All outward shift of the neighbours, defect formation energy and gap between filled and empty levels values for the 6 point defects in crystals that contain arsenic below were calculated in the unnamed code at the r2SCAN+rVV10 level.

```
crystal       crystal structure                                             defect  mean outward shift of neighbours (Å)  defect formation energy (eV)  gap between filled and empty levels (eV)
Al4Ga3AsP6                  R3m  Ga-on-Al antisite (site 3 of 4), cell of 56 atoms                                  0.00                           0.5                                     1.412
LiAsSe2                    C2/m         Se vacancy (6-fold site), cell of 31 atoms                                 -0.07                           1.0                                     0.263
AlIn2As2P                  Imm2                As-on-Al antisite, cell of 30 atoms                                  0.12                           2.5                                     0.862
Ga3In4AsP6                   Cm   P-on-In antisite (site 3 of 4), cell of 28 atoms                                 -0.11                           2.6                                     0.202
Al4Ga4Sb5As3                 Cm         Ga vacancy (site 2 of 4), cell of 31 atoms                                 -0.22                           2.7                                     0.000
Al2In3As5                   R3m         Al vacancy (site 2 of 2), cell of 39 atoms                                 -0.55                           3.9                                     0.000
```

In general, a larger gap between filled and empty levels goes along with a larger outward shift of the neighbours in this set. The tendency does not hold for every pair. The Ga-on-Al antisite in Al4Ga3AsP6 has the larger gap between filled and empty levels (1.412 eV against 0.862 eV for the As-on-Al antisite in AlIn2As2P), yet its outward shift of the neighbours of 0.00 Å is smaller than that of the As-on-Al antisite in AlIn2As2P, at 0.12 Å. At one end of the range stands the As-on-Al antisite in AlIn2As2P, whose outward shift of the neighbours of 0.12 Å is the largest in the table, and at the other end the Al vacancy in Al2In3As5, with -0.55 Å.

Defect energies are for neutral defects, with the atoms added or removed exchanged with the pure elements.